Calculated minimum direct gaps of crystals that contain magnesium

Calculations with LDA in Quantum ESPRESSO 7.5 supplied the minimum direct gaps shown below for 12 crystals that contain magnesium. The calculations start from structures relaxed beforehand with r2SCAN. Mean atomic masses are derived from the formulae, not from the calculations. These calculations say nothing about whether each crystal can be prepared, and some of them exist only on paper.

```
crystal	minimum direct gap (eV)	mean atomic mass (u)
MgCdSe2 (P-3m1)	0.5	73.7
MgGaInS4 (R3m)	0.9	48.2
MgTe2 (Pa-3)	1.1	93.2
MgZn2O3 (Imm2)	1.5	33.8
LaMgInO4 (I4mm)	1.6	48.9
MgWN2 (P6_3/mmc)	1.7	59.0
BaMgTe2O7 (Ama2)	2.1	48.1
MgGaInO4 (R3m)	2.2	39.0
Mg3Se2S (P3m1)	2.5	43.8
Mg4Se3S (P3m1)	2.5	45.8
MgGe2O5 (P-1)	2.8	31.2
MgAl2C2 (P-3m1)	3.0	20.5
```

- There is a general tendency for the minimum direct gap to be smaller in crystals with a higher mean atomic mass.
- One exception is BaMgTe2O7: its mean atomic mass of 48.1 u is higher than the 33.8 u of MgZn2O3, but its minimum direct gap, 2.1 eV, is larger than that of MgZn2O3, 1.5 eV.
- With a mean atomic mass of 48.2 u, MgGaInS4 nearly matches BaMgTe2O7 (48.1 u). Its minimum direct gap of 0.9 eV, however, is clearly different from the 2.1 eV of BaMgTe2O7.
- At one end of the range stands MgAl2C2, with a minimum direct gap of 3.0 eV. At the other stands MgCdSe2, with 0.5 eV.